## Results: maximum atomic spin moment and band gap on the k-point mesh for crystals of space group Pc that contain oxygen

For 11 crystals of space group Pc that contain oxygen I calculated the maximum atomic spin moment and band gap on the k-point mesh with r2SCAN, using VASP 6.6.1. The results are in the table. The structures were relaxed beforehand with PBE+U, not with the method used here. A gap below 0.1 eV counts as zero. Mean atomic mass is taken from the formula and is not an output of the runs.

| crystal | max. spin moment of an atom (μB) | gap on the k-point mesh (eV) | mean atomic mass (u) |
|---|---|---|---|
| V2MnCdO6 | 4.50 | 0.26 | 36.52 |
| MnFeHgO4 | 4.04 | 0.55 | 53.62 |
| CsMnSn3O8 | 3.79 | 0.54 | 51.69 |
| NaMn4AgO8 | 3.76 | 0.52 | 34.19 |
| RbK5Mn2O7 | 2.94 | 0.56 | 33.52 |
| CoAg2SiO4 | 2.65 | 0.00 | 45.84 |
| CoAg2GeO4 | 2.64 | 0.00 | 51.41 |
| Cs2K4Mn2O7 | 2.61 | 1.03 | 42.94 |
| Na2NiSiO4 | 1.69 | 1.75 | 24.59 |
| K5V2TlO7 | 1.01 | 0.55 | 40.92 |
| Al3NiO6 | 1.00 | 0.00 | 23.56 |

I see no clear relation between mean atomic mass and band gap on the k-point mesh in this table. Averaged over the 3 crystals that contain silver, the band gap on the k-point mesh is 0.17 eV. For the rest it is 0.66 eV.